Calculations with PET-MAD-S 1.6+D3(BJ) in UPET provided the density and lattice parameter a of 7 crystals of space group Pnma that contain oxygen, which are presented in the following table. The column for mean atomic mass is derived from the chemical formulae rather than from the calculations.

```
crystal  density (g/cm³)   a (Å)  mean atomic mass (u)
LaYO3                6.1  6.0596                 55.16
AsPO4                3.8  8.3236                 28.32
KClO4                2.7  8.6948                 23.09
CaSeO3               3.9  6.3859                 33.41
CO2                  1.7  8.7839                 14.67
SrHfO3               7.7  5.7835                 62.82
LaLuO3               8.4  5.9633                 72.38
```

In the majority of cases, the crystals of higher mean atomic mass are those of smaller lattice parameter a. An exception is LaLuO3. Its mean atomic mass (72.38 u) is higher than that of SrHfO3 (62.82 u), yet its lattice parameter a, 5.9633 Å, is larger than the 5.7835 Å of SrHfO3.